Sulfur vacancies in crystals that contain sulfur compared by defect formation energy, maximum shift of a host atom and outward shift of the neighbours

For 10 sulfur vacancies in crystals that contain sulfur, the defect formation energy, maximum shift of a host atom and outward shift of the neighbours were computed with PET-OMat-S+D3(BJ), using UPET. The results are given in the table.

```
crystal    crystal structure                                                     defect  defect formation energy (eV)  max. shift of a host atom (Å)  mean outward shift of neighbours (Å)
GaIn3Se3S               P3m1                                S vacancy, cell of 31 atoms                           2.9                            0.8                                 0.304
CdHgTeS                 P3m1                                S vacancy, cell of 35 atoms                           2.3                            0.7                                 0.625
HfSeS                   P3m1                                S vacancy, cell of 26 atoms                           3.8                            0.2                                 0.236
ZnCd5S6                 P3m1                  S vacancy (site 3 of 6), cell of 47 atoms                           3.0                            0.5                                −0.303
W4TeS7                  P3m1                  S vacancy (site 3 of 7), cell of 35 atoms                           3.7                            0.1                                −0.011
W3MoS8                  Imm2                  S vacancy (site 1 of 4), cell of 23 atoms                           3.6                            0.0                                −0.025
Hf3Se5S                 P3m1                                S vacancy, cell of 62 atoms                           3.7                            0.3                                 0.302
AgHgAsS3                  Cc  S vacancy (next to 2 Ag, 1 As and 1 Hg), cell of 35 atoms                           1.8                            1.1                                −0.318
Hf2SeS3                 P3m1                  S vacancy (site 2 of 3), cell of 23 atoms                           4.0                            0.1                                 0.050
Ga4Te2SeS               P3m1                                S vacancy, cell of 31 atoms                           3.2                            0.1                                −0.138
```

The defect formation energy and the maximum shift of a host atom tend to move in opposite directions here: a higher defect formation energy usually comes with a smaller maximum shift of a host atom. The S vacancy in HfSeS and the S vacancy in W3MoS8 go against this trend. The S vacancy in HfSeS has the higher defect formation energy of the two (3.8 eV against 3.6 eV), yet its maximum shift of a host atom (0.2 Å) is larger than that of the S vacancy in W3MoS8 (0.0 Å). The defect formation energy ranges from 1.8 eV for the S vacancy in AgHgAsS3 to 4.0 eV for the S vacancy in Hf2SeS3. Averaged over the 3 crystals that contain hafnium, the defect formation energy is 3.8 eV. For the remaining crystals the mean is 2.9 eV. We treat only neutral defects, and the defect energies assume that atoms are exchanged with the pure elements.